The table lists the minimum optical phonon frequency and Young's modulus of 9 crystals that contain potassium. All values were calculated with PBEsol in SIESTA.

| crystal | min. optical phonon at Γ (cm⁻¹) | Young's modulus (GPa) |
|---|---|---|
| KZnF3 (cubic perovskite) | 130.06 | 100.56 |
| K2PdF4 (P4/mmm) | 101.40 | 31.47 |
| KNbS3 (Amm2) | 81.35 | 49.39 |
| K2PdF6 (Fm-3m) | 69.03 | 27.71 |
| KSnP (P6_3mc) | 41.60 | 51.09 |
| KSnSb (P6_3mc) | 32.45 | 35.56 |
| KICl2 (R-3m) | 30.91 | 14.17 |
| KNaGeF6 (F-43m) | 27.02 | 48.92 |
| KRu2BiO6 (P4/mmm) | −49.30 | 211.95 |

The minimum optical phonon frequency does not tell us much about the Young's modulus here. No crystal in the table has a Young's modulus above that of KRu2BiO6, which is 211.95 GPa. No crystal has one below that of KICl2, which is 14.17 GPa. Check the phonon table for negative frequencies. Each one stands for an imaginary frequency. Their presence means that this form of the structure is not stable.